Computed band gaps of selected crystals that contain oxygen

The table lists the band gaps of 11 crystals that contain oxygen, calculated with evGW0@r2SCAN in VASP. Structural relaxation was carried out beforehand with r2SCAN. The column of mean atomic masses follows from the formulas and requires no calculation of the crystals.

| crystal | structure | band gap (eV) | mean atomic mass (u) |
|---|---|---|---|
| BaTiAl2O6 | P4/mmm | 1.5 | 34 |
| Al2CuAgO4 | P-6m2 | 2.3 | 36 |
| Ta3NbO10 | Cm | 3.4 | 57 |
| ZrTiSi2O8 | Immm | 3.5 | 27 |
| Hf3TiO8 | Cmmm | 3.6 | 59 |
| Ca3HfSnO7 | I4mm | 5.1 | 44 |
| BaCaZr2O6 | P4/mmm | 5.2 | 46 |
| LaTaO4 | C2/c | 6.2 | 64 |
| HfO2 | Pca2_1 | 6.4 | 70 |
| SiO2 | C222_1 | 9.3 | 20 |
| Al2O3 | R-3c | 9.6 | 20 |

In this set of crystals, the mean atomic mass does not follow the band gap in any clear way. Grouping the table by whether the crystals contain titanium gives a mean band gap of 2.9 eV for those 3 crystals and 5.9 eV for the others.